Calculated minimum optical phonon frequency, volume per atom and maximum zone-centre phonon frequency without LO shift for crystals that contain mercury

This entry recorded the minimum optical phonon frequency, volume per atom and maximum zone-centre phonon frequency without LO shift of 7 crystals that contain mercury. All values were calculated at the PBE level with the unnamed plane-wave code.

| crystal | structure | min. optical phonon at Γ (cm⁻¹) | volume per atom (Å³) | max. phonon at Γ, no LO shift (cm⁻¹) |
|---|---|---|---|---|
| HgPbTe2 | R3m | 13.6 | 42.553 | 122.15 |
| Zn2Hg3Te3Se2 | R3m | 16.6 | 31.357 | 200.56 |
| CdHgSeS | P3m1 | 29.6 | 28.304 | 231.60 |
| Mg2Hg2TeSe3 | P3m1 | 19.3 | 30.528 | 287.93 |
| BeHgS2 | P4/mmm | -367.4 | 17.856 | 335.36 |
| AlInHgSe2O2 | C2 | -37.2 | 23.786 | 811.01 |
| HgSiN2 | P3m1 | 70.5 | 12.671 | 1020.53 |

No crystal in the table exceeded HgPbTe2 in volume per atom, which came to 42.553 Å³, and none fell below HgSiN2, at 12.671 Å³. The table showed a tendency for crystals of higher maximum zone-centre phonon frequency without LO shift to have a smaller volume per atom. The tendency did not hold for Mg2Hg2TeSe3 and CdHgSeS. With a higher maximum zone-centre phonon frequency without LO shift (287.93 cm⁻¹ against 231.60 cm⁻¹), Mg2Hg2TeSe3 nevertheless had the larger volume per atom of the two (30.528 Å³ against 28.304 Å³). Where the table gave a negative phonon frequency, that frequency was imaginary, and the structure was therefore not stable in this form.